Computed elastic constant C44 and bulk modulus for crystals that contain aluminium

We calculated the elastic constant C44 and bulk modulus of 14 crystals that contain aluminium with SevenNet-0 in SevenNet. The table collects the results.

\begin{tabular}{lrrr}
\hline
crystal & structure & C44 (GPa) & bulk modulus (GPa) \\
\hline
Sc2AlN3 & P-3m1 & 104 & 241.19 \\
Al2CuPtRu2 & P4mm & 63 & 228.81 \\
ZnCrAlFe & P4mm & 60 & 114.08 \\
La2ScAlO6 & Fm-3m & 59 & 170.67 \\
AlCo & P2\_13 & 43 & 150.41 \\
BaAl2SnO6 & P4/mmm & 42 & 170.87 \\
Al2PN & R3m & 38 & 84.83 \\
Al4Ni3Cu & P4/mmm & 38 & 140.61 \\
Al2CuPSe2 & I-4m2 & 32 & 69.57 \\
Al3NiPt & P3m1 & 31 & 136.61 \\
Al3In5P8 & R3m & 25 & 65.35 \\
Al7Sb2P5 & R3m & 23 & 71.62 \\
ScAlAg2O4 & P-3m1 & 14 & 129.47 \\
LaAl3Hg & I4mm & 10 & 73.19 \\
\hline
\end{tabular}

In general, the elastic constant C44 is higher for crystals whose bulk modulus is higher. Against this tendency, ScAlAg2O4 has a higher bulk modulus than Al2CuPSe2 (129.47 GPa and 69.57 GPa) and still a lower elastic constant C44 (14 GPa and 32 GPa).

BaAl2SnO6 is a further exception: its bulk modulus is higher than that of ZnCrAlFe (170.87 GPa vs. 114.08 GPa), yet its elastic constant C44 is lower than that of ZnCrAlFe (42 GPa vs. 60 GPa). The mean elastic constant C44 is 59 GPa for the 3 crystals that contain scandium and 37 GPa for the others.